**The band gap and effective electron mass of crystals of four elements**

I ran optB88-vdW calculations in SIESTA for 6 crystals of four elements, and the table gives the band gap and effective electron mass that came out of them. For the structures themselves I relied on a prior relaxation with r2SCAN+D3(BJ). Unlike the other columns, the mean atomic mass follows from the formula alone.

```
crystal           band gap (eV)  mean atomic mass (u)  electron mass (mₑ)
ScAsTeSe2 (R3m)            0.38                  81.1                 0.3
BiAsTeSe2 (R3m)            0.45                 113.9                 0.3
GaIn3Se3S (P3m1)           0.51                  85.4                 0.1
ZrSnSe2S2 (P3m1)           0.57                  72.0                 0.4
HfSnSe2S2 (P3m1)           0.65                  86.5                 0.4
Pt2Sn2SeS7 (Cm)            1.01                  77.6                 0.5
```

Of all the crystals here, Pt2Sn2SeS7 has the largest band gap (1.01 eV), while ScAsTeSe2 has the smallest (0.38 eV). Crystals with a larger band gap mostly have a larger effective electron mass as well. Compare GaIn3Se3S with ScAsTeSe2. Although GaIn3Se3S has the larger band gap, 0.51 eV against 0.38 eV, its effective electron mass of 0.1 mₑ is smaller than that of ScAsTeSe2, 0.3 mₑ. Averaged over the 3 crystals that contain tin, the band gap is 0.74 eV, compared with 0.45 eV for the remaining crystals.

Whether all of these crystals can be made is not something these calculations reveal, and some exist only on paper.